In this example, 9 crystals that contain selenium are compared. Their volume per atom and density were calculated with PET-OMAD-S, using UPET. It should be kept in mind that the mean atomic mass follows from the formula and is not a result of the calculations.

```
crystal,structure,volume per atom (Å³),mean atomic mass (u),density (g/cm³)
Al2Cu2TeSe3,C2,22.6,68,5.0
CuAsSe2,R3m,23.3,74,5.3
Zn5CdTeSe3S2,Cm,23.0,72,5.2
SiPb2Se4,P2_1/c,27.7,108,6.5
Zn2Cd2SeS3,Cm,22.6,66,4.9
Mg2SeS,Pmmn,18.8,40,3.5
KTaSe3,cubic perovskite,25.6,91,5.9
HgSe2C2,Pc,26.9,77,4.7
MgCd4Se5,R3m,27.7,87,5.2
```

The highest density in the table is found for SiPb2Se4 (6.5 g/cm³), and the lowest density for Mg2SeS (3.5 g/cm³). As a rule, crystals with a higher mean atomic mass are seen to have a higher density as well, although there are exceptions. The trend does not hold everywhere. Compared with Al2Cu2TeSe3, HgSe2C2 has a higher mean atomic mass (77 u against 68 u), but its density is lower (4.7 g/cm³ against 5.0 g/cm³). Density is mean atomic mass divided by volume per atom. HgSe2C2 has the heavier atoms, but its volume per atom of 26.9 Å³ exceeds the 22.6 Å³ of Al2Cu2TeSe3, and this makes HgSe2C2 the less dense crystal. The 3 crystals that contain sulfur have a mean density of 4.5 g/cm³. For the others, a mean of 5.4 g/cm³ is found.